revPBE+D3(BJ) calculations in the unnamed code supplied the volume per atom and density of the 15 crystals of two elements in the following table. Unlike the other quantities, the mean atomic mass requires no calculation beyond the formula.

```
crystal    structure  volume per atom (Å³)  density (g/cm³)  mean atomic mass (u)
PbTe       rock salt                  33.4              8.3                 167.4
NaBi          P4/mmm                  26.6              7.3                 116.0
LaS        rock salt                  24.3              5.8                  85.5
La2O3          P-62m                  22.8              4.7                  65.2
ZnSe     zinc blende                  22.3              5.4                  72.2
ZnS      zinc blende                  19.1              4.2                  48.7
LiCl       rock salt                  15.7              2.2                  21.2
MnS      zinc blende                  14.6              5.0                  43.5
TaSi2         P6_422                  13.9              9.4                  79.0
MoP          WC type                  13.8              7.7                  63.5
HfB        rock salt                  13.7             11.5                  94.7
CeO2        fluorite                  13.4              7.1                  57.4
BAs      zinc blende                  13.3              5.3                  42.9
NiPt          P4/mmm                  12.8             16.5                 126.9
HfB2          P6/mmm                   9.6             11.5                  66.7
```

The highest density belongs to NiPt (16.5 g/cm³) and the lowest to LiCl (2.2 g/cm³). On the whole, the mean atomic mass is higher where the density is higher. A departure from this is found for HfB2 and NaBi. Although the density of HfB2 is higher (11.5 g/cm³ versus 7.3 g/cm³), its mean atomic mass is lower (66.7 u versus 116.0 u). The lower density of NaBi compared with HfB2, despite its heavier atoms, is explained by the volume per atom: 26.6 Å³ for NaBi against 9.6 Å³ for HfB2. A further exception is MoP: its density of 7.7 g/cm³ is higher than the 5.8 g/cm³ of LaS, yet its mean atomic mass of 63.5 u is lower than the 85.5 u of LaS. LaS has heavier atoms than MoP, yet it is less dense. The reason is that each atom occupies more space, 24.3 Å³ as opposed to 13.8 Å³.